### Single layers and their band gap and electron affinity

This page gathers band gap and electron affinity for 15 single layers. None of these numbers are measured. They come from r2SCAN+rVV10 calculations run in the unnamed plane-wave code. The geometries come from an earlier relaxation with PBE+D3(BJ).

| crystal | band gap (eV) | electron affinity (eV) |
|---|---|---|
| VClO | 0.17 | 5.463 |
| TaNbWS6 | 0.20 | 5.805 |
| VBrO | 0.21 | 5.224 |
| Zr3HfSe8 | 0.68 | 5.184 |
| NiPS3 | 0.81 | 4.848 |
| MnBi2Te4 | 1.02 | 3.958 |
| Sb2Se3 | 1.04 | 4.319 |
| BiSbTe2Se | 1.12 | 4.327 |
| Re3Se4Cl | 1.32 | 5.293 |
| HfPt2S6 | 1.50 | 4.865 |
| Ga3Te2Se | 1.88 | 3.478 |
| InSe | 2.04 | 4.270 |
| Ga3SeS2 | 2.67 | 3.697 |
| CaCdI4 | 2.89 | 3.977 |
| As2O3 | 4.67 | 1.710 |

The electron affinity ranges from 1.710 eV for As2O3 up to 5.805 eV for TaNbWS6. If you compare pairs of crystals, the one with the larger electron affinity mostly has the smaller band gap. The tendency does not hold for Re3Se4Cl and NiPS3. The electron affinity of Re3Se4Cl is 5.293 eV and that of NiPS3 is 4.848 eV, but the band gap of Re3Se4Cl (1.32 eV) is larger than that of NiPS3 (0.81 eV). Likewise, HfPt2S6 and MnBi2Te4 do not follow the pattern. Although the electron affinity of HfPt2S6 (4.865 eV) is larger than that of MnBi2Te4 (3.958 eV), the band gap of HfPt2S6 (1.50 eV) is larger than that of MnBi2Te4 (1.02 eV).